The values of mean nearest-neighbour distance, density and lattice parameter b below were calculated, not measured. They cover 9 crystals of space group P2/m that contain selenium and were obtained with PET-OMAD-S in UPET.

| crystal | mean nearest-neighbour distance (Å) | density (g/cm³) | b (Å) |
|---|---|---|---|
| Li2YSbSe4 | 2.7991 | 5.02 | 4.004 |
| ScInSeO2 | 2.1682 | 5.41 | 3.393 |
| Li2ScTaSe4 | 2.6375 | 6.18 | 3.621 |
| Sn6Te5Se | 3.0833 | 6.55 | 4.404 |
| PtSnSe4 | 2.5519 | 7.38 | 3.879 |
| SnPbTeSe | 3.0643 | 7.42 | 4.380 |
| GaInTl2Se4 | 2.7961 | 7.51 | 3.899 |
| Pb6Te5Se | 3.1619 | 8.32 | 4.515 |
| Pb3TeSe2 | 3.0836 | 8.33 | 4.397 |

Of all entries, Pb6Te5Se has the largest lattice parameter b (4.515 Å). ScInSeO2 has the smallest (3.393 Å). The mean nearest-neighbour distance and the lattice parameter b tend to rise together. Li2ScTaSe4 and PtSnSe4 go against the tendency. The mean nearest-neighbour distance is larger for Li2ScTaSe4, at 2.6375 Å against 2.5519 Å. Its lattice parameter b is still smaller, at 3.621 Å against 3.879 Å. For the 4 crystals that contain tellurium, the mean lattice parameter b is 4.424 Å. For the rest it is 3.759 Å.